Table of band gaps: crystals of two elements

For 13 crystals of two elements, GPAW calculations at the GLLB-SC level give the band gaps shown below. All crystal structures had first been relaxed with PBE. Unlike the other columns, mean atomic mass is taken from the formula rather than calculated.

| crystal | band gap (eV) | mean atomic mass (u) |
|---|---|---|
| AlP (wurtzite) | 3.326 | 28.98 |
| GeO2 (P4_2/mnm) | 2.953 | 34.88 |
| FeS2 (Pnnm) | 1.659 | 39.99 |
| ZrO2 (P4_2/mnm) | 6.614 | 41.07 |
| FeSi (P2_13) | 0.391 | 41.97 |
| Si2Ge (C2/m) | 0.743 | 42.93 |
| AlAs (wurtzite) | 2.943 | 50.95 |
| Ta2O5 (I4/mmm) | 3.734 | 63.13 |
| HfO2 (rutile) | 6.891 | 70.16 |
| ZrSe2 (I-42d) | 3.185 | 83.06 |
| CdSe (wurtzite) | 1.369 | 95.69 |
| BaBr2 (Pnma) | 7.786 | 99.05 |
| PbTe (rock salt) | 1.567 | 167.40 |

The band gap is largest for BaBr2, at 7.786 eV, and smallest for FeSi, at 0.391 eV. No clear link between mean atomic mass and band gap appears here. Averaged over the 4 crystals that contain oxygen, the band gap is 5.048 eV. Over the remaining crystals it is 2.552 eV.